### Calculated density of states near the Fermi level and work function for films that contain arsenic

For each of 10 films that contain arsenic, the density of states near the Fermi level and work function were calculated with PBEsol in VASP 6.6.1 and entered in the table below. The structures used here come from an earlier relaxation carried out with PBE.

```
crystal	crystal structure	film	DOS within 0.2 eV of the Fermi level (states/eV per atom)	work function (eV)
Mg2Sn2As3(11-20)	R3m	10.1 Å	0.158	4.2
NaSn2As2(11-20)	R-3m	4.1 Å	0.467	4.3
AgAs2(001)	Pnnm	4.5 Å	0.548	4.2
CoPdAs(100)	Pnma	13.0 Å	0.646	4.9
Ni2AsI(11-20)	P-6m2	5.6 Å	0.693	4.8
TiInAs2(11-20)	P3m1	4.2 Å	0.752	4.9
Ta2AsP(010)	Imm2	5.1 Å	0.823	4.6
VAs(100)	Pnma	11.7 Å	0.828	4.8
TaNbAsP(010)	Imm2	5.1 Å	0.997	4.5
RbRuMoAs2(100)	I-4m2	3.9 Å	1.020	4.1
```

Ordering the crystals by density of states near the Fermi level does not bring the work function into any recognisable order.